**Point defects in crystals that contain tin: density of states near the Fermi level and change in volume per atom**

The table lists the density of states near the Fermi level and change in volume per atom of 16 point defects in crystals that contain tin. All values were calculated with r2SCAN in VASP.

```json
[
  {"crystal": "Si4GeSnC4", "crystal structure": "R3m", "defect": "8.33% B", "DOS within 0.4 eV of the Fermi level (states/eV per atom)": 0.1, "change in volume (%)": 1.877},
  {"crystal": "Si4GeSn2C5", "crystal structure": "P3m1", "defect": "6.25% Bi", "DOS within 0.4 eV of the Fermi level (states/eV per atom)": 0.1, "change in volume (%)": 3.004},
  {"crystal": "Si3Sn", "crystal structure": "C2/m", "defect": "12.5% Ga", "DOS within 0.4 eV of the Fermi level (states/eV per atom)": 0.1, "change in volume (%)": -1.766},
  {"crystal": "Si7Sn", "crystal structure": "P3m1", "defect": "P-doped, cell of 32 atoms", "DOS within 0.4 eV of the Fermi level (states/eV per atom)": 0.1, "change in volume (%)": -0.472},
  {"crystal": "Ge4Sn", "crystal structure": "Imm2", "defect": "6.25% As", "DOS within 0.4 eV of the Fermi level (states/eV per atom)": 0.1, "change in volume (%)": 1.444},
  {"crystal": "CdSnSe2", "crystal structure": "P4/mmm", "defect": "Al-doped, cell of 32 atoms", "DOS within 0.4 eV of the Fermi level (states/eV per atom)": 0.2, "change in volume (%)": -0.397},
  {"crystal": "NaSn5", "crystal structure": "P-42_1m", "defect": "In-doped, cell of 24 atoms", "DOS within 0.4 eV of the Fermi level (states/eV per atom)": 0.2, "change in volume (%)": 0.728},
  {"crystal": "CuAg2Sn", "crystal structure": "Pmmn", "defect": "12.5% In", "DOS within 0.4 eV of the Fermi level (states/eV per atom)": 0.3, "change in volume (%)": -0.309},
  {"crystal": "Cu3Sn", "crystal structure": "P6_3/mmc", "defect": "Zn-doped, cell of 24 atoms", "DOS within 0.4 eV of the Fermi level (states/eV per atom)": 0.3, "change in volume (%)": -2.431},
  {"crystal": "Li2CuSn", "crystal structure": "F-43m", "defect": "12.5% Ni", "DOS within 0.4 eV of the Fermi level (states/eV per atom)": 0.3, "change in volume (%)": -0.719},
  {"crystal": "Sn5Se7", "crystal structure": "C2/m", "defect": "20% Bi", "DOS within 0.4 eV of the Fermi level (states/eV per atom)": 0.3, "change in volume (%)": 0.041},
  {"crystal": "In2Ag3Sn", "crystal structure": "P4/mmm", "defect": "16.7% Li", "DOS within 0.4 eV of the Fermi level (states/eV per atom)": 0.3, "change in volume (%)": -0.673},
  {"crystal": "Ge3Sn", "crystal structure": "P-4m2", "defect": "16.7% Al", "DOS within 0.4 eV of the Fermi level (states/eV per atom)": 0.3, "change in volume (%)": 0.697},
  {"crystal": "Cd6SnSb", "crystal structure": "P4/mmm", "defect": "8.33% Pb", "DOS within 0.4 eV of the Fermi level (states/eV per atom)": 0.4, "change in volume (%)": 2.975},
  {"crystal": "NiCuPdSn", "crystal structure": "Pmmm", "defect": "25% Ag", "DOS within 0.4 eV of the Fermi level (states/eV per atom)": 0.4, "change in volume (%)": 1.346},
  {"crystal": "Sn", "crystal structure": "I4_1/amd", "defect": "12.5% Al", "DOS within 0.4 eV of the Fermi level (states/eV per atom)": 0.4, "change in volume (%)": -4.156}
]
```

The change in volume per atom does not predict the density of states near the Fermi level here. No clear tendency is visible. The change in volume per atom ranges from -4.156 % for Sn with 12.5% Al to 3.004 % for Si4GeSn2C5 with 6.25% Bi.